**Band gap, formation energy and density for a set of crystals of space group P3m1 that contain sulfur**

Calculations with r2SCAN+D4 in VASP 6.6.1 supply the band gap, formation energy and density of 6 crystals of space group P3m1 that contain sulfur, and these values make up the table below.

| crystal | band gap (eV) | formation energy (eV/atom) | density (g/cm³) |
|---|---|---|---|
| MgZn3S4 | 2.922 | −1.186 | 3.6 |
| Ga4Se3S | 1.535 | −0.706 | 4.8 |
| GaIn3S4 | 1.295 | −0.737 | 4.5 |
| GaTlS2 | 0.807 | −0.484 | 5.8 |
| Si4Se7S | 0.757 | −0.423 | 4.5 |
| Hg2SeS | 0.000 | −0.221 | 7.7 |

A general tendency may be observed here: the higher the formation energy, the higher, as a rule, the density. Consider, as a counterexample, Si4Se7S and Ga4Se3S. The formation energy is −0.423 eV/atom for Si4Se7S and −0.706 eV/atom for Ga4Se3S, whereas the density is 4.5 g/cm³ and 4.8 g/cm³, so the density of Si4Se7S is lower despite its higher formation energy. Among these crystals, Hg2SeS has the highest density and MgZn3S4 the lowest.